## Computed Fermi velocities in crystals of space group Pmmm

The following 20 crystals of space group Pmmm are listed with their Fermi velocities, as calculated with r2SCAN in the program VASP. The geometries come from an earlier relaxation with PBEsol. The mean atomic mass in the table is not a result of the calculations but follows directly from the chemical formula.

```
crystal   mean Fermi velocity (×10⁵ m/s)  mean atomic mass (u)
CoNiPt2                             3.59                   127
InCuAgPt                            8.15                   120
CoAgPtRu                            3.96                   116
NiPtMo2                             3.74                   111
TaCoRhRu                            4.12                   111
GaCuAgPt                            7.33                   109
AlRhIr                              4.20                   107
NiCuAgPt                            4.85                   106
CoNiPtRu                            4.18                   103
AlCuAgPt                            7.57                    98
CoCu2Pt                             3.80                    95
CoNi2Pt                             3.18                    93
Mn2NiPt                             7.31                    91
TiTaAlRu                            4.01                    89
AlCoNiIr                            3.30                    84
FeCoPd2                             4.11                    82
AlRhMo                              4.03                    75
V2GeSn                              3.77                    73
AlCuRh                              7.40                    64
ZnCu3                               9.79                    64
```

In this table, the Fermi velocity and the mean atomic mass show no clear relation to each other. GaCuAgPt and AlCuRh have nearly the same Fermi velocity (7.33 ×10⁵ m/s and 7.40 ×10⁵ m/s) but clearly different values of the mean atomic mass: 109 u and 64 u.